Calculations with PBEsol in the unnamed code gave the band gap, transverse speed of sound and effective hole mass shown here. The table contains 12 crystals of three elements.

| crystal | band gap (eV) | transverse speed of sound (km/s) | hole mass (mₑ) |
|---|---|---|---|
| YNbO4 (C2/c) | 3.57 | 3.5 | 1.79 |
| ZrGeO4 (Pmn2_1) | 1.97 | 4.3 | 1.77 |
| K2SeS2 (Cmc2_1) | 0.97 | 2.1 | 1.31 |
| Al4SeS3 (Pm) | 1.66 | 2.5 | 0.85 |
| Sr4CaO5 (I4/m) | 3.26 | 3.6 | 0.83 |
| CsRb3H4 (Pm-3m) | 2.25 | 1.7 | 0.72 |
| Zn3BeS4 (P-43m) | 2.77 | 3.2 | 0.45 |
| Be4CdTe5 (I-4m2) | 1.64 | 2.4 | 0.31 |
| Cd5S4O (I-4m2) | 0.65 | 1.8 | 0.24 |
| Si8GeSn (P1) | 0.44 | 4.1 | 0.19 |
| Ga4AsP3 (Cm) | 1.32 | 3.4 | 0.18 |
| Zn2Cd3Te5 (R3m) | 0.69 | 1.7 | 0.17 |

Among these crystals, the effective hole mass is largest for YNbO4 (1.79 mₑ). It is smallest for Zn2Cd3Te5 (0.17 mₑ). As a rule, a larger effective hole mass comes with a larger band gap. The trend is clear but not strict. K2SeS2 and Zn3BeS4 go against this tendency. K2SeS2 has the larger effective hole mass of the two (1.31 mₑ against 0.45 mₑ). Yet its band gap is smaller (0.97 eV against 2.77 eV). YNbO4 and ZrGeO4 agree closely in effective hole mass, with 1.79 mₑ and 1.77 mₑ. They differ clearly in band gap, with 3.57 eV and 1.97 eV. A mean effective hole mass of 0.24 mₑ holds for the 3 crystals that contain cadmium. The remaining crystals give a mean of 0.90 mₑ.